The table below lists mean nearest-neighbour distance and density of states near the Fermi level for 8 films with (10-10) faces that contain ruthenium. These are calculated values, obtained with PBE using GPAW.

```
crystal           crystal structure                     film  mean nearest-neighbour distance (Å)  DOS within 0.2 eV of the Fermi level (states/eV per atom)
Al6Cu2Ru(10-10)               P-3m1                    7.1 Å                                 2.46                                                        0.5
IrRu2(10-10)                      –   7 Å, Ir at the surface                                 2.62                                                        1.0
IrRu4(10-10)                      –  12 Å, Ir at the surface                                 2.64                                                        1.1
FeRu4(10-10)                      –  12 Å, Fe at the surface                                 2.61                                                        1.2
CoRu4(10-10)                      –  12 Å, Co at the surface                                 2.60                                                        1.2
Ru(10-10)                         –  12 Å, Ru at the surface                                 2.64                                                        1.2
Fe4Ni3Ru2(10-10)                  –  10 Å, Ru at the surface                                 2.44                                                        1.2
NiRu2(10-10)                      –   7 Å, Ni at the surface                                 2.55                                                        1.4
```

For these crystals, knowing the mean nearest-neighbour distance does not help much in guessing the density of states near the Fermi level. Looking at the density of states near the Fermi level, the range runs from 0.5 states/eV per atom for Al6Cu2Ru(10-10) up to 1.4 states/eV per atom for NiRu2(10-10).